# Crystals that contain oxygen: net spin moments per atom

The table lists net spin moments per atom for 12 crystals that contain oxygen, calculated with HISS in the unnamed plane-wave code. The crystal structures had been relaxed with HSE06 before these calculations. Mean atomic mass needs no calculation. The formula fixes it.

```
crystal           net moment per atom (μB)  mean atomic mass (u)
V2CuO6 (P-1)                           0.1                 29.05
CoAs2O6 (P-31m)                        0.3                 33.86
Co2As2O7 (C2/m)                        0.5                 34.52
NiMoO4 (Cmcm)                          0.3                 36.44
Ba2Al3FeO8 (P3)                        0.4                 38.53
Ba2CuP2O8 (C2/m)                       0.1                 40.63
MoO2 (fluorite)                        0.7                 42.65
Ba2GaFe3O8 (P3)                        1.1                 45.71
BaY2NiO5 (Immm)                        0.2                 50.43
MnWO4 (P2/c)                           0.8                 50.46
La2MnCdO6 (R3)                         0.3                 54.12
BiFeO3 (R3c)                           0.0                 62.56
```

The net spin moment per atom is largest for Ba2GaFe3O8 at 1.1 μB and smallest for BiFeO3 at 0.0 μB. No clear relation between mean atomic mass and net spin moment per atom appears in this table.